Crystals that contain nitrogen, cohesive energies

For 6 crystals that contain nitrogen I calculated the cohesive energies with r2SCAN, using VASP. The results are in the table below. The crystal structures were relaxed with r2SCAN+rVV10 before these calculations. Mean atomic masses are not from the calculations but from the formulas.

| crystal | structure | mean atomic mass (u) | cohesive energy (eV/atom) |
|---|---|---|---|
| BN | P-6m2 | 12.4 | 6.844 |
| BN | zinc blende | 12.4 | 6.773 |
| BN | Fmm2 | 12.4 | 6.843 |
| BN | wurtzite | 12.4 | 6.754 |
| BN | P6_3/mmc | 12.4 | 6.844 |
| B3PN2 | Cmcm | 15.2 | 5.897 |

Where the mean atomic mass is higher, the cohesive energy is usually lower.